Crystals of space group Imm2: band gaps

For 9 crystals of space group Imm2 I calculated the band gaps with MS2, using VASP, and collected the results below. Structures: relaxed earlier with PBEsol, then used as they were. The mean atomic mass column isn't a calculated result. It follows directly from the formula.

| crystal | band gap (eV) | mean atomic mass (u) |
|---|---|---|
| Hf2TiNb4N7 | 0.0 | 62.47 |
| TaNbSb2 | 0.0 | 129.34 |
| GaIn4As4P | 0.2 | 85.97 |
| SnSiO4 | 3.1 | 35.13 |
| Zr4HfCN4 | 0.0 | 61.14 |
| AlGaInSb3 | 0.6 | 96.13 |
| AlGa4AsP4 | 1.8 | 50.47 |
| SiGeO4 | 4.6 | 27.45 |
| Al3In2As5 | 1.4 | 68.52 |

As a rule, though with exceptions, the mean atomic mass is lower where the band gap is larger. AlGaInSb3 and Hf2TiNb4N7 go against this. AlGaInSb3 has the larger band gap of the two (0.6 eV against 0.0 eV), yet its mean atomic mass is higher: 96.13 u against 62.47 u. A further exception: GaIn4As4P has a larger band gap than Zr4HfCN4 (0.2 eV and 0.0 eV), and still its mean atomic mass of 85.97 u is higher than the 61.14 u of Zr4HfCN4.